**Summary: volume per atom, maximum atomic spin moment and formation energy of crystals of four elements**

Using VASP with PBE+U, I calculated the volume per atom, maximum atomic spin moment and formation energy of 8 crystals of four elements, and these are the values.

```json
[
  {"crystal": "GdTl9Te4Se2", "structure": "I4/m", "volume per atom (Å³)": 34.14, "max. spin moment of an atom (μB)": 6.88, "formation energy (eV/atom)": -0.675},
  {"crystal": "BaMn4Cr3O12", "structure": "R-3", "volume per atom (Å³)": 10.86, "max. spin moment of an atom (μB)": 3.92, "formation energy (eV/atom)": -2.093},
  {"crystal": "Mn2CrTlO6", "structure": "P2_1/c", "volume per atom (Å³)": 12.41, "max. spin moment of an atom (μB)": 3.92, "formation energy (eV/atom)": -1.716},
  {"crystal": "NaMnW2O8", "structure": "P2/c", "volume per atom (Å³)": 12.44, "max. spin moment of an atom (μB)": 3.88, "formation energy (eV/atom)": -2.176},
  {"crystal": "BaLa3Cr4O12", "structure": "Pm", "volume per atom (Å³)": 12.31, "max. spin moment of an atom (μB)": 2.86, "formation energy (eV/atom)": -3.016},
  {"crystal": "VCrTlO5", "structure": "Pmn2_1", "volume per atom (Å³)": 18.45, "max. spin moment of an atom (μB)": 2.08, "formation energy (eV/atom)": -1.949},
  {"crystal": "BaV2Sb2O7", "structure": "R32", "volume per atom (Å³)": 19.66, "max. spin moment of an atom (μB)": 1.83, "formation energy (eV/atom)": -2.290},
  {"crystal": "RbKVF6", "structure": "P2_1", "volume per atom (Å³)": 17.07, "max. spin moment of an atom (μB)": 0.98, "formation energy (eV/atom)": -3.170}
]
```

As a tendency, I see a higher formation energy in the crystals whose maximum atomic spin moment is larger. Compared with VCrTlO5, NaMnW2O8 has a larger maximum atomic spin moment (3.88 μB against 2.08 μB) and still a formation energy that is lower (-2.176 eV/atom against -1.949 eV/atom). GdTl9Te4Se2 has the highest formation energy in the table (-0.675 eV/atom), and RbKVF6 has the lowest formation energy (-3.170 eV/atom). For the 3 crystals that contain thallium, the formation energy averages -1.447 eV/atom, while the others average -2.549 eV/atom. Some of these crystals exist only on paper, and calculations like these do not tell whether all of them can be made.